Worked example: band gap, formation energy and mean nearest-neighbour distance of crystals of space group P31c

The table below lists the band gap, formation energy and mean nearest-neighbour distance of 6 crystals of space group P31c, all calculated with PBE in VASP 6.6.1.

```
crystal,band gap (eV),formation energy (eV/atom),mean nearest-neighbour distance (Å)
Sn3N4,0.1,0.32,2.05
Ge3N4,2.0,-0.04,1.85
Al3Ga3Sb3As2P,0.2,-0.27,2.50
Al3GaIn2N6,1.4,-0.66,1.95
Na2LiGa3Se3S3,1.0,-0.76,2.61
Si3N4,4.7,-1.10,1.74
```

The band gap and the mean nearest-neighbour distance broadly move in opposite directions: the crystals with a larger band gap are, for the most part, those with a smaller mean nearest-neighbour distance. This does not hold for every pair. Although the band gap of Na2LiGa3Se3S3 (1.0 eV) is larger than that of Sn3N4 (0.1 eV), the mean nearest-neighbour distance of Na2LiGa3Se3S3 is larger: 2.61 Å against 2.05 Å. No crystal in the table exceeds the mean nearest-neighbour distance of Na2LiGa3Se3S3, which is 2.61 Å, and none falls below that of Si3N4, which is 1.74 Å. A tidy trend appears in Si3N4 1.74 Å, Ge3N4 1.85 Å, Sn3N4 2.05 Å, where the mean nearest-neighbour distance goes up with each step down the group.